For 12 crystals that contain lutetium, the table reports the volume per atom and density. All entries come from PBE calculations that we run in VASP 6.6.1.

```
crystal,volume per atom (Å³),density (g/cm³)
La2LuAs3 (I4/mmm),27.66,6.78
Lu3F2 (P-6m2),19.89,9.40
LuSeBr (P-6m2),24.89,7.42
Rb3LuBe2 (P6/mmm),38.19,3.26
Lu2Al (antifluorite),28.61,7.29
Lu3F2 (P6/mmm),27.27,6.86
LuY3Cl2 (P6/mmm),26.72,5.31
Lu3Au (Fm-3m),24.78,12.09
Lu3TlSe5 (P-62m),29.01,7.15
Lu2SiNF2 (P-4m2),13.67,8.71
Lu3Hf2F (P4/mmm),22.98,10.85
Lu4C3 (Pm-3m),16.81,10.38
```

The volume per atom ranges from 13.67 Å³ for Lu2SiNF2 to 38.19 Å³ for Rb3LuBe2. The volume per atom and the density run in opposite directions: where the volume per atom is larger, the density is usually lower. One exception is Lu3Au: its volume per atom is larger than that of Lu2SiNF2 (24.78 Å³ against 13.67 Å³), yet its density is higher (12.09 g/cm³ against 8.71 g/cm³). Lu3Au takes up more volume per atom than Lu2SiNF2 yet has the higher density. The reason is the mean atomic mass, 180.47 u for Lu3Au against 71.67 u for Lu2SiNF2, because density is this mass divided by the volume per atom. LuSeBr and Lu3Au show that a similar volume per atom (24.89 Å³, 24.78 Å³) does not imply a similar density (7.42 g/cm³, 12.09 g/cm³).